Each row of the table is one of 14 crystals of space group P4/mmm, with its formation energy and bulk modulus as obtained from PET-OMat-S calculations in UPET.

```
crystal     formation energy (eV/atom)  bulk modulus (GPa)
Ta2Nb2CN3                        -0.84               297.2
NiAgIr2                           0.41               220.8
CoNi2Pt3                         -0.10               195.0
AlCo6Mo                          -0.13               186.4
NbAl3Mo4                         -0.04               162.7
MnFe5CoNi                         0.05               150.6
Al4Ni2AgRh                       -0.55               145.8
TiTaAg2                           0.22               125.1
Al3Cu2Ag                         -0.12               101.3
In2Rh                            -0.31                85.3
Li5MoP2N                         -0.51                81.7
GaAlAs2                          -0.09                76.1
Zn2NiHg                          -0.03                58.1
CsRbAu2                          -0.32                11.2
```

Knowing the bulk modulus of a crystal in this set says little about its formation energy. Of the crystals in the table, Ta2Nb2CN3 has the highest bulk modulus, at 297.2 GPa, and CsRbAu2 has the lowest, at 11.2 GPa.